## Values of density and formation energy across crystals of space group Pnnm

The table lists the density and formation energy of 9 crystals of space group Pnnm, calculated with MACE-MPA-0 in MACE 0.3.16.

| crystal | density (g/cm³) | formation energy (eV/atom) |
|---|---|---|
| CoPdSn2 | 8.80 | -0.222 |
| LaAuO2 | 8.75 | -2.171 |
| CoNiSn2 | 8.49 | -0.109 |
| FeTe2 | 8.36 | -0.210 |
| LaAuSe2 | 7.11 | -1.295 |
| LaAuS2 | 6.43 | -1.416 |
| La4Se3N2 | 5.73 | -1.887 |
| InSe | 5.60 | -0.485 |
| MgSi2B2 | 2.54 | 0.107 |

- The highest density belongs to CoPdSn2 (8.80 g/cm³), the lowest to MgSi2B2 (2.54 g/cm³).
- Across these crystals, the density does not follow the formation energy in any evident way.
- Going down the group for the varied element, the density changes direction along the way (LaAuO2 8.75 g/cm³, LaAuS2 6.43 g/cm³, LaAuSe2 7.11 g/cm³).